Here we gather the calculated Fermi velocity, formation energy and density of states near the Fermi level of 12 crystals that contain indium. Every value was obtained with PBEsol using VASP.

```
crystal      structure  mean Fermi velocity (×10⁵ m/s)  formation energy (eV/atom)  DOS within 0.2 eV of the Fermi level (states/eV per atom)
ScInTe2           R-3m                             3.2                     -0.8343                                                      0.229
Mg2InPd          F-43m                            11.2                     -0.3769                                                      0.244
LiIn         CsCl type                            12.4                     -0.3097                                                      0.293
ZrZn2In         P4/mmm                             6.1                     -0.3341                                                      0.343
InAu2Pd           P3m1                             7.5                     -0.1041                                                      0.362
GaInTe2           R-3m                             9.4                     -0.2506                                                      0.424
AlIn              Cmmm                            14.5                      0.1916                                                      0.465
InNiCuSn         F-43m                             7.1                      0.3213                                                      0.501
TiInP2          P4/mmm                             5.2                     -0.3802                                                      0.521
InCdGe    half-Heusler                             8.5                      0.1471                                                      0.579
AlInBi2           R-3m                             8.7                      0.1061                                                      0.581
InSi       zinc blende                             7.0                      0.4921                                                      0.667
```

A general trend links the two properties, in that a higher formation energy usually comes with a higher density of states near the Fermi level. InAu2Pd and TiInP2 run against this tendency. InAu2Pd has the higher formation energy (-0.1041 eV/atom against -0.3802 eV/atom), while its density of states near the Fermi level of 0.362 states/eV per atom is lower than the 0.521 states/eV per atom of TiInP2. The density of states near the Fermi level ranges from 0.229 states/eV per atom for ScInTe2 up to 0.667 states/eV per atom for InSi, so these two crystals mark the lowest and the highest density of states near the Fermi level in the table.